### Mean nearest-neighbour distance and density of states near the Fermi level, crystals that contain copper

Calculated mean nearest-neighbour distance and density of states near the Fermi level of 15 crystals that contain copper. Method PBEsol, program CP2K.

\begin{tabular}{lrr}
\hline
crystal & mean nearest-neighbour distance (Å) & DOS within 0.2 eV of the Fermi level (states/eV per atom) \\
\hline
CuSbTe2 (R-3m) & 2.877 & 0.3 \\
Al3Cu2 (P-3m1) & 2.466 & 0.3 \\
Cu3SbS4 (I-42m) & 2.300 & 0.4 \\
Zr3Al3NiCu2 (P-62m) & 2.566 & 0.5 \\
BaCuO2 (Pmma) & 2.136 & 0.4 \\
CdCu (CsCl type) & 2.731 & 0.3 \\
Zr2Cu3Ag (P3m1) & 2.693 & 0.7 \\
Cu3Ir (Cmmm) & 2.488 & 0.5 \\
NiCuSb2 (P-3m1) & 2.591 & 0.4 \\
Cu5AuSn2 (Pmm2) & 2.622 & 0.3 \\
CuPt3 (Cu3Au type) & 2.721 & 0.8 \\
BaCuO2 (Cmcm) & 2.073 & 0.2 \\
ZrCuGe2 (P4/nmm) & 2.619 & 0.4 \\
InCuAg4Sn2 (Pm) & 2.779 & 0.3 \\
LiNi3Cu3Sn (Amm2) & 2.503 & 0.5 \\
\hline
\end{tabular}

Between mean nearest-neighbour distance and density of states near the Fermi level there is no clear trend in these data. Despite close mean nearest-neighbour distance values of 2.731 Å and 2.721 Å, CdCu and CuPt3 differ clearly in density of states near the Fermi level: 0.3 states/eV per atom and 0.8 states/eV per atom. CuSbTe2 tops the table in mean nearest-neighbour distance with 2.877 Å, and BaCuO2 (Cmcm) comes last with 2.073 Å.